# Mean nearest-neighbour distance and band gap of films with (11-20) faces

Below are mean nearest-neighbour distance and band gap of 12 films with (11-20) faces. None of the values is measured. They were computed in the unnamed plane-wave code with r2SCAN.

| crystal | crystal structure | film | mean nearest-neighbour distance (Å) | band gap (eV) |
|---|---|---|---|---|
| Os(11-20) | hcp | 12.4 Å | 2.6174 | 0.0 |
| CoNiPtSi3(11-20) | R3m | 5.6 Å | 2.2674 | 0.0 |
| ZrTa2C3(11-20) | P-3m1 | 9.6 Å | 2.1719 | 0.0 |
| SiC2(11-20) | P3m1 | 5.9 Å | 1.6141 | 0.6 |
| NbWCN(11-20) | P3m1 | 4.4 Å | 2.0765 | 0.0 |
| Ta2Nb3Si5C10(11-20) | – | 8 Å, Ta at the surface | 1.8988 | 0.0 |
| SnPbSe2(11-20) | R-3m | 4.3 Å | 2.7647 | 1.5 |
| TiW2CN2(11-20) | P-6m2 | 8.6 Å | 2.0886 | 0.0 |
| Sn2SeS(11-20) | R-3m | 4.2 Å | 2.6597 | 1.5 |
| GaInP2(11-20) | R-3m | 3.7 Å | 2.3604 | 0.0 |
| RbSrCO3F(11-20) | P-6m2 | 13.2 Å | 1.8424 | 4.3 |
| Ti3AlN4(11-20) | P3m1 | 4.8 Å | 1.8823 | 0.0 |

The band gap and the mean nearest-neighbour distance show no clear relation in this table. For mean nearest-neighbour distance, SnPbSe2(11-20) leads with 2.7647 Å. SiC2(11-20) comes last with 1.6141 Å.